### Calculated density, mean nearest-neighbour distance and formation energy of crystals of space group Cm

12 crystals of space group Cm listed. Their density, mean nearest-neighbour distance and formation energy were calculated with PBEsol, run in the unnamed plane-wave code. The mean atomic mass column comes from the formula, not from the calculations.

| crystal | mean atomic mass (u) | density (g/cm³) | mean nearest-neighbour distance (Å) | formation energy (eV/atom) |
|---|---|---|---|---|
| ZrTiV2O8 | 30.7 | 4.17 | 1.8439 | -2.806 |
| In3Cu5O4 | 60.5 | 6.49 | 1.9120 | -0.435 |
| Ge7SnC4 | 56.3 | 5.86 | 1.9516 | 0.536 |
| AlGa3Te2S4 | 62.0 | 4.09 | 2.3426 | -0.646 |
| Zn4Se3S | 66.3 | 5.11 | 2.3815 | -0.698 |
| Si7Ge4Pb | 57.9 | 4.33 | 2.3903 | 0.121 |
| ScZnCuSe3 | 68.5 | 4.90 | 2.4246 | -0.826 |
| Si4Ge6SnPb | 72.8 | 5.10 | 2.4356 | 0.093 |
| Ga3InSb2As2 | 89.7 | 5.53 | 2.5265 | -0.172 |
| Al2GaSb2As | 73.7 | 4.57 | 2.5274 | -0.198 |
| Cd4Se3S | 89.8 | 5.48 | 2.5799 | -0.583 |
| Hg4Se3S | 133.9 | 7.95 | 2.6020 | -0.198 |

- Where the mean nearest-neighbour distance is larger, the mean atomic mass is mostly higher as well.
- One case that does not fit: Si7Ge4Pb against AlGa3Te2S4. The mean nearest-neighbour distance of Si7Ge4Pb is larger (2.3903 Å against 2.3426 Å). Its mean atomic mass is lower (57.9 u against 62.0 u).
- Hg4Se3S has the largest mean nearest-neighbour distance in the table, 2.6020 Å. ZrTiV2O8 has the smallest, 1.8439 Å.
- Mean nearest-neighbour distance is almost equal for Cd4Se3S and Hg4Se3S, at 2.5799 Å and 2.6020 Å. But mean atomic mass is 89.8 u for Cd4Se3S and 133.9 u for Hg4Se3S.
- Series with one element swapped down its group: Zn4Se3S 2.3815 Å, Cd4Se3S 2.5799 Å, Hg4Se3S 2.6020 Å. Each step raises mean nearest-neighbour distance.